Below are the substitution energy and change in volume per atom of 11 fluorine-doped crystals that contain oxygen, all calculated with SevenNet-0 using SevenNet 0.13.0.

```
crystal    crystal structure                                                               defect  substitution energy (eV)  change in volume (%)
RhO2                P4_2/mnm                                            F-doped, cell of 24 atoms                      -1.0                   1.0
Ba2TiSnO6               Pmm2                                            F-doped, cell of 40 atoms                      -0.9                   0.7
La2O3                  P-3m1  F-doped, +1.5% biaxial strain in the (0001) plane, cell of 30 atoms                      -0.5                   0.4
MgZnCdO3                P3m1                                            F-doped, cell of 24 atoms                      -0.3                   1.0
MgZn6CdO8                 Cm                                            F-doped, cell of 32 atoms                      -0.2                   2.2
Zr3TiO8                I-42m                                            F-doped, cell of 24 atoms                      -0.1                   2.2
SnO2                  rutile     F-doped, +2% biaxial strain in the (001) plane, cell of 24 atoms                      -0.1                   1.5
Ag2PdP2O7               C2/c                                            F-doped, cell of 24 atoms                       0.4                   3.1
LuScAl2O6              P-3m1                                            F-doped, cell of 30 atoms                       0.8                   1.1
MgSiO3                   R3c                                            F-doped, cell of 40 atoms                       1.2                   1.6
SiO2                  P3_221                                            F-doped, cell of 27 atoms                       2.4                   5.8
```

The change in volume per atom is largest for F-doped SiO2 (5.8 %) and smallest for F-doped La2O3 (0.4 %). Where the substitution energy is higher, the change in volume per atom is mostly larger too. An exception to this is F-doped LuScAl2O6. Its substitution energy (0.8 eV) is higher than that of F-doped MgZn6CdO8 (-0.2 eV), yet its change in volume per atom (1.1 %) is smaller than the 2.2 % of F-doped MgZn6CdO8. All defects here are neutral. Their energies refer to atoms exchanged with the pure elements.